**Point defects in crystals that contain oxygen: gap between filled and empty levels and maximum atomic spin moment**

In this section we compare 15 point defects in crystals that contain oxygen. With HSEsol in VASP, we calculate their gap between filled and empty levels and maximum atomic spin moment, which the table lists. The calculations use crystal structures that we relax beforehand with r2SCAN.

```
crystal,crystal structure,defect,gap between filled and empty levels (eV),max. spin moment of an atom (μB)
MnAgPO4,P-1,"Sn-doped, cell of 28 atoms",1.6,4.59
HfTiO4,Pmc2_1,"Hf interstitial, cell of 25 atoms",0.8,0.72
Ca2NbBiO6,Amm2,"W-doped, cell of 40 atoms",1.9,0.69
Sc2AlGaO6,R3,"Sc vacancy (site 2 of 2), cell of 39 atoms",1.2,0.64
MgZn2CdO4,R3m,"Cd vacancy, cell of 31 atoms",1.0,0.57
KPd2O3,R-3m,"Ba-doped, cell of 48 atoms",1.1,0.56
BaHf2PbO6,Pmm2,8.33% N,0.8,0.54
Ba4Zr2HfTiO12,I4mm,4.17% N,1.9,0.53
SrCu2O2,I4_1/amd,12.5% N,1.1,0.40
RbHf2GaO6,P4/mmm,"Ga-on-Hf antisite, cell of 30 atoms",0.3,0.36
ScInCu2O4,P-3m1,"N-doped, cell of 32 atoms",0.3,0.35
SrWO4,I4_1/a,"V-doped, cell of 24 atoms",0.7,0.25
Ba2ZnMoO6,Fm-3m,"Zn vacancy, cell of 39 atoms",0.0,0.15
Na2MgC2O6,R-3,"Mg vacancy, cell of 43 atoms",0.1,0.14
SrCaTi2O6,I-42m,"Bi-doped, cell of 40 atoms",0.0,0.14
```

The maximum atomic spin moment and the gap between filled and empty levels mostly rise together: a larger maximum atomic spin moment usually comes with a larger gap between filled and empty levels. The trend breaks for the Hf interstitial in HfTiO4 and Ba4Zr2HfTiO12 with 4.17% N. Although the maximum atomic spin moment of the Hf interstitial in HfTiO4 is larger (0.72 μB, compared with 0.53 μB for Ba4Zr2HfTiO12 with 4.17% N), the gap between filled and empty levels of the Hf interstitial in HfTiO4 is smaller (0.8 eV, compared with 1.9 eV). BaHf2PbO6 with 8.33% N and Ba4Zr2HfTiO12 with 4.17% N have nearly the same maximum atomic spin moment (0.54 μB and 0.53 μB), but their gaps between filled and empty levels differ clearly (0.8 eV and 1.9 eV).